Calculated minimum direct gaps of crystals that contain germanium

We calculated the minimum direct gaps for 10 crystals that contain germanium with PBE+D3 in SIESTA. The results are given in the table. The structures used here had first been relaxed with a different method, PBE. The mean atomic mass in the table was not a result of the calculations but followed directly from the formula.

| crystal | structure | mean atomic mass (u) | minimum direct gap (eV) |
|---|---|---|---|
| Cs2GeSnI6 | P4/m | 121.86 | 0.5 |
| ZnGeN2 | Pna2_1 | 41.51 | 1.8 |
| NaGeN | P6_3mc | 36.54 | 1.7 |
| Ge3N4 | Fd-3m | 39.13 | 1.9 |
| SiGeO4 | C222_1 | 27.45 | 4.0 |
| ZnGeP2 | I-42d | 49.99 | 1.3 |
| Ge3N4 | I-43d | 39.13 | 1.5 |
| GeSnO4 | I4_1md | 42.56 | 0.6 |
| Ge3N4 | P31c | 39.13 | 1.9 |
| Si3Ge3N8 | Cc | 29.59 | 3.2 |

- On the whole, the minimum direct gap was smaller where the mean atomic mass was higher.
- This did not hold for ZnGeN2 and Ge3N4 (I-43d). Although the mean atomic mass was higher for ZnGeN2 (41.51 u) than for Ge3N4 (I-43d) (39.13 u), the minimum direct gap of ZnGeN2 (1.8 eV) was larger than that of Ge3N4 (I-43d) (1.5 eV).
- Of all entries, SiGeO4 had the largest minimum direct gap (4.0 eV) and Cs2GeSnI6 the smallest minimum direct gap (0.5 eV).